### Lattice parameter a, density and band gap across crystals with the rock-salt structure that contain oxygen

Here we give calculated lattice parameter a, density and band gap for 10 crystals with the rock-salt structure that contain oxygen. All values come from TPSS runs in VASP 6.6.1.

```
crystal	a (Å)	density (g/cm³)	band gap (eV)
MgO	4.23	3.54	4.7
FeO	4.28	6.08	0.0
ZnO	4.29	6.82	0.8
CdO	4.74	8.00	0.0
YO	4.80	6.31	0.0
CaO	4.82	3.33	3.8
PrO	5.00	8.32	0.0
LaO	5.14	7.59	0.0
SrO	5.18	4.95	3.4
BaO	5.54	5.98	2.1
```

Of all entries, PrO has the highest density, at 8.32 g/cm³, and CaO the lowest, at 3.33 g/cm³. Broadly, a larger band gap goes with a lower density in this set. Despite a band gap of 0.8 eV, larger than the 0.0 eV of FeO, ZnO has a density of 6.82 g/cm³, which is higher than the 6.08 g/cm³ of FeO. Along the series MgO 3.54 g/cm³, CaO 3.33 g/cm³, SrO 4.95 g/cm³, BaO 5.98 g/cm³, the density goes up at some steps and down at others.